Calculated mean nearest-neighbour distance and minimum direct gap of films with (110) faces that contain selenium

Using VASP with PBEsol, the mean nearest-neighbour distance and minimum direct gap were computed for 10 films with (110) faces that contain selenium. The table below summarises the results.

```
crystal        crystal structure                    film  mean nearest-neighbour distance (Å)  minimum direct gap (eV)
Pb2TeSe(110)                P4mm                   9.5 Å                                 2.94                    0.449
Pb3TeSe2(110)             I4/mmm                  12.5 Å                                 2.94                    0.718
Cd2TeSe(110)                   –  9 Å, Te at the surface                                 2.63                    1.208
CdSe(110)            zinc blende                  10.8 Å                                 2.60                    1.209
GaAgSe2(110)               I-42d                   8.4 Å                                 2.42                    1.428
SrMgSe2(110)              P4/mmm                   5.9 Å                                 2.76                    1.452
ZnSe(110)            zinc blende                  11.9 Å                                 2.41                    1.708
MgCdSe2(110)               I-42d                   8.5 Å                                 2.54                    2.032
AlCuSe2(110)               I-42d                   3.9 Å                                 2.34                    2.489
Mg2SeS(110)               P4/mmm                   5.3 Å                                 2.57                    2.889
```

No crystal in the table exceeded Mg2SeS(110) in minimum direct gap (2.889 eV), and none fell below Pb2TeSe(110) (0.449 eV). The mean nearest-neighbour distance and the minimum direct gap generally moved in opposite directions: a larger mean nearest-neighbour distance mostly went with a smaller minimum direct gap.

This tendency did not hold for Mg2SeS(110) and ZnSe(110). Although Mg2SeS(110) had the larger mean nearest-neighbour distance (2.57 Å against 2.41 Å), its minimum direct gap of 2.889 eV was larger than the 1.708 eV of ZnSe(110). The 3 crystals that contain tellurium had a mean minimum direct gap of 0.792 eV, compared with 1.887 eV for the others.